For 8 point defects in crystals that contain zinc, the change in volume per atom, distance to the site's neighbours and gap between filled and empty levels were calculated with HSE06 in the unnamed plane-wave code and are given in the table.

```
crystal      crystal structure                      defect  change in volume (%)  mean distance to neighbours (Å)  gap between filled and empty levels (eV)
TiZnO3                     R-3  Hg-doped, cell of 40 atoms                 2.311                            2.319                                       4.5
ZnSnP2                   I-42d                      25% Te                 4.365                            2.852                                       0.7
ZnCuAgSnTe4                I-4  In-doped, cell of 32 atoms                −0.265                            2.800                                       0.0
ZnS                     P6_3mc  Se-doped, cell of 48 atoms                 0.629                            2.432                                       3.2
Cu2ZnSnS4                I-42m  Se-doped, cell of 32 atoms                 2.219                            2.660                                       1.3
Zn2PN3                  Cmc2_1                    8.33% Sb                 1.853                            1.941                                       3.7
ZnIn2SnAs4               I-42m   P-doped, cell of 32 atoms                −0.677                            2.529                                       0.6
HgZnTe2                  I-42d  Bi-doped, cell of 32 atoms                 0.370                            2.778                                       0.0
```

- The gap between filled and empty levels tends to fall as the distance to the site's neighbours rises across the table.
- An exception appears when ZnSnP2 with 25% Te is compared with Bi-doped HgZnTe2. With a distance to the site's neighbours of 2.852 Å against 2.778 Å, ZnSnP2 with 25% Te has the larger distance to the site's neighbours, while its gap between filled and empty levels (0.7 eV) is larger than that of Bi-doped HgZnTe2 (0.0 eV).
- The 4 crystals that contain tin have a mean gap between filled and empty levels of 0.7 eV. The others have a mean gap between filled and empty levels of 2.9 eV.